Crystals that contain yttrium: mean nearest-neighbour distance, density and formation energy

I calculated the mean nearest-neighbour distance, density and formation energy of 7 crystals that contain yttrium with MACE-MPA-0, using MACE, and put the results in the table below. The mean atomic mass isn't a calculated result. It follows directly from the formula.

| crystal | structure | mean atomic mass (u) | mean nearest-neighbour distance (Å) | density (g/cm³) | formation energy (eV/atom) |
|---|---|---|---|---|---|
| YGe | Cmcm | 80.77 | 2.8443 | 5.824 | -0.91 |
| YScIn2N4 | C2/m | 52.44 | 2.3121 | 6.654 | -0.76 |
| Y3GaN4 | R-3m | 49.06 | 2.3611 | 6.050 | -1.25 |
| Y3Sc2InN6 | Cm | 46.29 | 2.3302 | 5.748 | -1.44 |
| YGaO3 | R-3c | 41.33 | 2.0392 | 6.033 | -2.79 |
| YScAl2O6 | P3m1 | 28.38 | 2.0413 | 4.312 | -3.03 |
| YAl3N4 | Cm | 28.23 | 1.9463 | 3.736 | -1.30 |

YScIn2N4 has the highest density in the table at 6.654 g/cm³, and YAl3N4 has the lowest density at 3.736 g/cm³. As a rough trend, the entries with a higher density also have a higher mean atomic mass. I'd point to Y3GaN4 and YGe as one exception. The density is 6.050 g/cm³ for Y3GaN4 and 5.824 g/cm³ for YGe, while the mean atomic mass is 49.06 u for Y3GaN4 and 80.77 u for YGe, so the mean atomic mass of Y3GaN4 is lower despite its higher density. I would explain the lower density of YGe by the space its atoms need. The volume per atom is 23.029 Å³, compared with 13.464 Å³ in Y3GaN4, which outweighs the heavier atoms. YGe and Y3Sc2InN6 have nearly the same density (5.824 g/cm³ and 5.748 g/cm³), but their mean atomic mass differs clearly: 80.77 u against 46.29 u.